Here are 10 crystals of space group C2/m with their formation energy and mean nearest-neighbour distance. The values come from rev-vdW-DF2 calculations run in VASP.

| crystal | formation energy (eV/atom) | mean nearest-neighbour distance (Å) |
|---|---|---|
| CdSn3O4 | −1.25 | 2.20 |
| SiPSe3 | −0.05 | 2.34 |
| FeCl2 | −0.81 | 2.45 |
| Hg2Si2Te3S3 | −0.06 | 2.48 |
| MnSbSe3 | −0.26 | 2.53 |
| W2TeSe3 | −0.41 | 2.58 |
| Sb2AsSe2 | −0.18 | 2.61 |
| MnBr2 | −0.97 | 2.67 |
| HgSbAs | 0.11 | 2.72 |
| CdSnBr4 | −1.04 | 2.85 |

CdSnBr4 has the largest mean nearest-neighbour distance in the table at 2.85 Å, and CdSn3O4 the smallest at 2.20 Å. Formation energy and mean nearest-neighbour distance don't follow each other in any obvious way here.